The following table gives calculated values for the band gap and electron affinity of 10 films with (110) faces. All values come from r2SCAN calculations performed in VASP.

```
crystal	crystal structure	film	band gap (eV)	electron affinity (eV)
NbRuSb(110)	half-Heusler	8.7 Å	0.18	4.08
ThPdSn(110)	half-Heusler	9.5 Å	0.24	3.29
IrO2(110)	I4_1/amd	5.5 Å	0.32	5.48
Na3Sb(110)	Fm-3m	5.3 Å	0.58	2.46
GaAs(110)	zinc blende	10.0 Å	1.06	4.11
TaRhO4(110)	I4_1md	4.7 Å	1.26	6.24
GaP(110)	zinc blende	11.5 Å	1.39	4.16
TiO2(110)	P4_2/mnm	16.2 Å	2.01	5.63
LaSO(110)	Cmce	10.7 Å	2.19	1.62
LiCl(110)	rock salt	5.4 Å	5.37	1.29
```

At the upper end of the range of band gaps stands LiCl(110) with 5.37 eV, and at the lower end NbRuSb(110) with 0.18 eV. In these data the band gap shows no consistent dependence on the electron affinity.